Calculated with PBEsol in Quantum ESPRESSO: formation energy, density, lattice parameter a and lattice parameter b of 9 crystals of space group Immm that contain copper.

```
crystal   formation energy (eV/atom)  density (g/cm³)   a (Å)   b (Å)
Cu2Pt                         −0.113            14.10  2.6897  3.5867
CuPb2O3                       −0.860             9.85  3.4766  3.9444
NiCu2                          0.021             9.44  2.4828  3.5240
Co2NiCu2                       0.096             9.41  2.4747  3.4938
Co2Cu3                         0.173             9.34  2.4449  3.6670
Cd2CuO3                       −0.822             7.77  3.1570  3.7618
Ba2CuO3                       −2.040             6.39  3.7839  4.0970
Sr2CuO3                       −2.178             5.59  3.4841  3.9154
Ca2CuO3                       −2.272             4.35  3.2281  3.7797
```

Sorting by lattice parameter a brings out a trend. A larger lattice parameter a generally means a larger lattice parameter b. Against the trend, NiCu2 has a larger lattice parameter a than Co2Cu3, 2.4828 Å against 2.4449 Å, and a lattice parameter b that is smaller, 3.5240 Å against 3.6670 Å.